The band gap and lattice parameter c of crystals of space group R3 that contain selenium, as calculated

Below, the band gap and lattice parameter c are listed for 7 crystals of space group R3 that contain selenium. These values were obtained from calculations with LDA in SIESTA 5.4.2.

| crystal | band gap (eV) | c (Å) |
|---|---|---|
| Hg6TeSe5 | 0.0 | 21.18 |
| Mg6TeSe5 | 2.3 | 20.55 |
| Zn6TeSe5 | 1.2 | 19.80 |
| Li7TaSe6 | 0.7 | 18.20 |
| Sc2GaInSe6 | 0.2 | 17.96 |
| ZrHfTiSe6 | 0.0 | 17.70 |
| ScAlGa2Se6 | 0.7 | 17.53 |

Within this table, the band gap gives no clear indication of the lattice parameter c. The lattice parameter c ranges from 17.53 Å for ScAlGa2Se6 to 21.18 Å for Hg6TeSe5.

Band gaps calculated with LDA are usually smaller than measured ones.